Below are calculated volume per atom and density for 10 crystals of three elements. Method: PBE, program: VASP 6.6.1. The mean atomic mass is simply taken from each formula and isn't part of the calculated results.

```
crystal          structure  volume per atom (Å³)  mean atomic mass (u)  density (g/cm³)
Al3BSb2               Cmmm                 21.63                    56              4.3
ZnAg3Sb              Pm-3m                 22.85                   102              7.4
PrAl3Mo2            P6/mmm                 19.18                    69              6.0
Ti2OsB2              P-6m2                 13.00                    62              7.9
NaFeCl3   cubic perovskite                 23.38                    37              2.6
NaTaSe2             P4/mmm                 19.79                    90              7.6
LiAuS2              I4/mcm                 18.38                    67              6.1
BeCdS4                  P4                 25.16                    42              2.7
Y2GeS4                C2/m                 24.71                    54              3.6
Ti2WC3               P-3m1                 10.25                    53              8.5
```

Of all the crystals here, Ti2WC3 has the smallest volume per atom, 10.25 Å³, and BeCdS4 the largest, 25.16 Å³. On the whole, volume per atom goes down as density goes up: where the density is higher, the volume per atom tends to be smaller. ZnAg3Sb and PrAl3Mo2 go against this. ZnAg3Sb has the higher density of the two (7.4 g/cm³ against 6.0 g/cm³), yet its volume per atom is larger: 22.85 Å³ against 19.18 Å³. The atoms of ZnAg3Sb are heavier on average than those of PrAl3Mo2 (102 u against 69 u). That alone makes ZnAg3Sb the denser crystal, even though its volume per atom is larger, because density is mean atomic mass over volume per atom.